# Band gaps of crystals of space group R-3c that contain oxygen: calculated values

The table lists the band gaps of 12 crystals of space group R-3c that contain oxygen, which I calculated with HSE06 in VASP. I used structures that had been relaxed beforehand with PBEsol. The mean atomic mass is not a calculated result but follows from the formula.

| crystal | band gap (eV) | mean atomic mass (u) |
|---|---|---|
| MgCO3 | 7.14 | 17 |
| YAlO3 | 6.82 | 33 |
| Y2O3 | 6.09 | 45 |
| Sc2O3 | 6.06 | 28 |
| Lu2O3 | 5.91 | 80 |
| LaGaO3 | 5.55 | 51 |
| LaAlO3 | 5.54 | 43 |
| NaNO3 | 5.08 | 17 |
| CdCO3 | 4.78 | 34 |
| Ga2O3 | 4.55 | 37 |
| LiNbO3 | 3.79 | 30 |
| TaAgO3 | 3.18 | 67 |

Knowing the mean atomic mass of a crystal here says little about its band gap. The largest band gap I found is that of MgCO3 (7.14 eV). The smallest band gap is that of TaAgO3 (3.18 eV).